Calculated maximum zone-centre phonon frequencies without LO shift of crystals of the CsCl type

The maximum zone-centre phonon frequencies without LO shift of 18 crystals of the CsCl type were computed at the EAM level with LAMMPS. The table below gives the results. The mean atomic masses were derived from the formulas alone.

| crystal | max. phonon at Γ, no LO shift (cm⁻¹) | mean atomic mass (u) |
|---|---|---|
| AlNi | 322.55 | 42.8 |
| AlCu | 240.25 | 45.3 |
| TiCu | 253.44 | 55.7 |
| FeNi | 264.75 | 57.3 |
| CoNi | 279.73 | 58.8 |
| NiCu | 235.99 | 61.1 |
| AlAg | 199.97 | 67.4 |
| CoMo | 236.86 | 77.4 |
| FePd | 226.39 | 81.1 |
| NiPd | 217.56 | 82.6 |
| CuPd | 205.16 | 85.0 |
| CuAg | 187.76 | 85.7 |
| MgAu | 255.46 | 110.6 |
| CoW | 239.50 | 121.4 |
| NiPt | 219.05 | 126.9 |
| CoPt | 224.70 | 127.0 |
| TaPd | 164.54 | 143.7 |
| AuMo | 152.71 | 146.5 |

The maximum zone-centre phonon frequency without LO shift was highest for AlNi, with 322.55 cm⁻¹, and lowest for AuMo, with 152.71 cm⁻¹. Where the maximum zone-centre phonon frequency without LO shift was higher, the mean atomic mass was usually lower. CoW (maximum zone-centre phonon frequency without LO shift 239.50 cm⁻¹, mean atomic mass 121.4 u) and AlAg (maximum zone-centre phonon frequency without LO shift 199.97 cm⁻¹, mean atomic mass 67.4 u) did not fit: the crystal with the higher maximum zone-centre phonon frequency without LO shift had the higher mean atomic mass. CoMo and CoW had nearly the same maximum zone-centre phonon frequency without LO shift (236.86 cm⁻¹ and 239.50 cm⁻¹) but clearly different mean atomic masses (77.4 u and 121.4 u). For the 6 entries that contain nickel, the mean maximum zone-centre phonon frequency without LO shift came to 256.61 cm⁻¹. For the others it came to 215.56 cm⁻¹.